Using GPAW and the PBEsol method, we computed the surface energy and work function for 9 films with (100) faces, and the table gathers them in one place.

```
crystal          crystal structure   film  surface energy (J/m²)  work function (eV)
Hf4P4C(100)                 I4/mmm  6.8 Å                  0.999                4.24
Al2CoNi(100)                  P2_1  4.6 Å                  2.081                4.69
CaIn(100)                   I4/mmm  3.6 Å                  0.968                4.12
Sr2Ca2Bi2O(100)               Imm2  7.2 Å                  0.803                3.34
HfVO4(100)                 P-42_1m  7.0 Å                  1.011                4.79
LaCu2Sn2(100)               P4/nmm  6.7 Å                  1.127                4.03
FeS2(100)                     Pnnm  4.4 Å                  2.199                4.83
MnAlGe(100)                 P4/nmm  5.8 Å                  1.717                4.65
ScIrSi3(100)                  I4mm  4.1 Å                  1.416                4.70
```

There is a general tendency in the table for a higher surface energy to go along with a larger work function. The tendency does not hold everywhere. Compared with HfVO4(100), MnAlGe(100) has a higher surface energy (1.717 J/m² against 1.011 J/m²) but a smaller work function (4.65 eV against 4.79 eV). The surface energy ranges from 0.803 J/m² for Sr2Ca2Bi2O(100) up to 2.199 J/m² for FeS2(100).